The table lists the formation energy, mean nearest-neighbour distance and density of 9 crystals that contain silicon, calculated with PET-OMat-S in UPET.

| crystal | formation energy (eV/atom) | mean nearest-neighbour distance (Å) | density (g/cm³) |
|---|---|---|---|
| HfOsSi (P-62m) | -0.8460 | 2.58 | 13.90 |
| Pt4Si3Ge (Cmc2_1) | -0.6135 | 2.44 | 12.39 |
| NiPtSi2 (Pmn2_1) | -0.5547 | 2.36 | 9.31 |
| ZrPtSi (half-Heusler) | -1.0325 | 2.65 | 9.09 |
| Rh2SiGe (Pmn2_1) | -0.6585 | 2.45 | 8.62 |
| La2CoPdSi4 (Amm2) | -0.6972 | 2.55 | 6.08 |
| Si3Ge5C4 (Pm) | 0.4288 | 1.94 | 4.59 |
| Si3Ge7 (Imm2) | 0.0131 | 2.42 | 4.34 |
| EuAl2Si2 (P-3m1) | -0.3624 | 2.64 | 4.05 |

- Of all entries, Si3Ge5C4 has the highest formation energy, at 0.4288 eV/atom, and ZrPtSi the lowest, at -1.0325 eV/atom.
- Across the table, mean nearest-neighbour distance and formation energy mostly move in opposite directions, a larger mean nearest-neighbour distance usually meaning a lower formation energy.
- EuAl2Si2 runs against this trend: its mean nearest-neighbour distance is larger than that of Rh2SiGe (2.64 Å against 2.45 Å), yet its formation energy, at -0.3624 eV/atom, is higher than the -0.6585 eV/atom of Rh2SiGe.
- The 4 crystals that contain germanium have a mean formation energy of -0.2075 eV/atom, the others -0.6986 eV/atom.